# Computed mean nearest-neighbour distance and density: crystals that contain cadmium

Using GPAW with PBE, we computed mean nearest-neighbour distance and density for 12 crystals that contain cadmium. The values follow. The mean atomic mass is taken from the formula rather than computed.

```json
[
  {"crystal": "Mn2Cd2AsPI2", "structure": "P3m1", "mean nearest-neighbour distance (Å)": 2.72, "mean atomic mass (u)": 86.80, "density (g/cm³)": 5.8},
  {"crystal": "Lu6CdAu", "structure": "Pm-3", "mean nearest-neighbour distance (Å)": 3.03, "mean atomic mass (u)": 169.90, "density (g/cm³)": 10.9},
  {"crystal": "Cd5Hg3Te8", "structure": "Cm", "mean nearest-neighbour distance (Å)": 2.86, "mean atomic mass (u)": 136.54, "density (g/cm³)": 6.3},
  {"crystal": "ZnCd4Se5", "structure": "R3m", "mean nearest-neighbour distance (Å)": 2.62, "mean atomic mass (u)": 90.99, "density (g/cm³)": 5.3},
  {"crystal": "CsRbCd2F6", "structure": "Fm-3m", "mean nearest-neighbour distance (Å)": 2.45, "mean atomic mass (u)": 55.72, "density (g/cm³)": 5.0},
  {"crystal": "BaSrCd4As4", "structure": "C2/m", "mean nearest-neighbour distance (Å)": 2.85, "mean atomic mass (u)": 97.43, "density (g/cm³)": 5.9},
  {"crystal": "MgCd2O3", "structure": "P-3m1", "mean nearest-neighbour distance (Å)": 2.27, "mean atomic mass (u)": 49.52, "density (g/cm³)": 6.7},
  {"crystal": "ZnCdSe2", "structure": "I-42d", "mean nearest-neighbour distance (Å)": 2.53, "mean atomic mass (u)": 83.93, "density (g/cm³)": 5.3},
  {"crystal": "ZnCdSn2Sb4", "structure": "I-4", "mean nearest-neighbour distance (Å)": 2.75, "mean atomic mass (u)": 112.78, "density (g/cm³)": 5.5},
  {"crystal": "ZnCd2TeSe2", "structure": "P3m1", "mean nearest-neighbour distance (Å)": 2.61, "mean atomic mass (u)": 95.96, "density (g/cm³)": 5.4},
  {"crystal": "CdGeP2", "structure": "I-42d", "mean nearest-neighbour distance (Å)": 2.42, "mean atomic mass (u)": 61.75, "density (g/cm³)": 4.4},
  {"crystal": "ZnCdO2", "structure": "P4/mmm", "mean nearest-neighbour distance (Å)": 2.29, "mean atomic mass (u)": 52.45, "density (g/cm³)": 7.3}
]
```

Broadly, a crystal with a larger mean nearest-neighbour distance also has a higher mean atomic mass. One case against the tendency is Mn2Cd2AsPI2 versus ZnCd2TeSe2: mean nearest-neighbour distance 2.72 Å against 2.61 Å, but mean atomic mass 86.80 u against 95.96 u, so the mean atomic mass of Mn2Cd2AsPI2 is lower. Lu6CdAu shows the largest mean nearest-neighbour distance here (3.03 Å), while MgCd2O3 shows the smallest (2.27 Å).

With PBE, volumes usually come out slightly larger than measured and densities slightly too low.